**Calculated lattice parameter a and density for crystals with the fcc structure**

For 13 crystals with the fcc structure, the lattice parameter a and density were calculated with r2SCAN, using VASP, and are listed in the table.

| crystal | a (Å) | density (g/cm³) |
|---|---|---|
| H | 2.276 | 0.6 |
| Be | 3.162 | 1.9 |
| Y | 5.113 | 4.4 |
| Ti | 4.117 | 4.6 |
| I | 5.211 | 6.0 |
| Se | 4.338 | 6.5 |
| As | 4.245 | 6.5 |
| Sn | 4.783 | 7.2 |
| Nb | 4.212 | 8.3 |
| Yb | 5.180 | 8.3 |
| Co | 3.489 | 9.2 |
| Au | 4.125 | 18.6 |
| W | 4.022 | 18.8 |

The lattice parameter a is largest for I and smallest for H, with values of 5.211 Å and 2.276 Å. In this table, the density and the lattice parameter a show no clear relation to each other.